Listed here are the Debye temperature, density, minimum optical phonon frequency and bulk modulus of 9 crystals of two elements, each value calculated with MACE-MPA-0 in MACE 0.3.16.

\begin{tabular}{lrrrrr}
\hline
crystal & structure & elastic Debye temperature (K) & density (g/cm³) & min. optical phonon at Γ (cm⁻¹) & bulk modulus (GPa) \\
\hline
MgSe & wurtzite & 264.0 & 3.2 & 59 & 47.9 \\
SiSn & wurtzite & 271.2 & 4.5 & 67 & 66.2 \\
Zn2Al5 & C2/m & 294.2 & 3.9 & 65 & 74.7 \\
AgMo3 & Pm-3n & 333.3 & 10.3 & 73 & 270.3 \\
CuIr & P3m1 & 344.2 & 15.8 & 76 & 231.2 \\
Ni3Pd & Imm2 & 409.1 & 9.6 & 104 & 190.5 \\
Co2Mo & cubic Laves & 442.8 & 9.8 & 22 & 196.1 \\
Co3Ni & I4/mmm & 536.2 & 8.9 & 177 & 216.1 \\
Ge3N4 & I-43d & 589.6 & 5.5 & 143 & 180.4 \\
\hline
\end{tabular}

The bulk modulus tends to grow with the density, with some exceptions. I note SiSn and Zn2Al5 as one departure from the rule. The density of SiSn (4.5 g/cm³) is higher than that of Zn2Al5 (3.9 g/cm³), and still its bulk modulus, 66.2 GPa, is lower than 74.7 GPa. In this table the highest density belongs to CuIr, with 15.8 g/cm³, and the lowest density to MgSe, with 3.2 g/cm³.